**Data for crystals that contain iridium: calculated density of states near the Fermi level and Fermi velocity**

Listed here are 15 crystals that contain iridium with their density of states near the Fermi level and Fermi velocity. These are calculated values, obtained with PBE in SIESTA 5.4.2, not measurements. Before these calculations, the structures had been relaxed with another method, PBEsol.

\begin{tabular}{lrrr}
\hline
crystal & structure & DOS within 0.2 eV of the Fermi level (states/eV per atom) & mean Fermi velocity (×10⁵ m/s) \\
\hline
TiIrSi2 & Pmmm & 0.5 & 4.4 \\
VIr3 & Cu3Au type & 0.5 & 4.8 \\
IrMo & Pmma & 0.7 & 5.8 \\
NbPtIrRu & P4mm & 0.7 & 4.0 \\
TiIr2W & P4/mmm & 0.8 & 4.2 \\
IrRu & P-3m1 & 0.9 & 5.4 \\
IrRu & R-3m & 0.9 & 7.1 \\
CoIr & P-3m1 & 1.0 & 3.9 \\
ScIr3 & Cu3Au type & 1.0 & 4.1 \\
FeNiIr2 & P-6m2 & 1.1 & 3.2 \\
FeCoPdIr & Pmmm & 1.1 & 3.1 \\
Ir2SiGe & Heusler & 1.2 & 3.2 \\
CoIrRu & I4mm & 1.2 & 4.0 \\
PtIr & P-3m1 & 1.3 & 4.0 \\
CuPtIr & half-Heusler & 1.8 & 2.4 \\
\hline
\end{tabular}

The Fermi velocity and the density of states near the Fermi level tend to run in opposite directions here. Where the Fermi velocity is higher, the density of states near the Fermi level is mostly lower. IrRu (R-3m) and TiIrSi2 show an exception. The Fermi velocity is higher for IrRu (R-3m) (7.1 ×10⁵ m/s, against 4.4 ×10⁵ m/s for TiIrSi2), yet the density of states near the Fermi level of IrRu (R-3m) is higher: 0.9 states/eV per atom against 0.5 states/eV per atom. Comparing PtIr with FeNiIr2 gives one more exception: PtIr has a higher Fermi velocity, 4.0 ×10⁵ m/s against 3.2 ×10⁵ m/s, yet a higher density of states near the Fermi level, 1.3 states/eV per atom against 1.1 states/eV per atom. Of the crystals listed, 3 contain platinum. Their mean density of states near the Fermi level is 1.3 states/eV per atom, while that of the others is 0.9 states/eV per atom.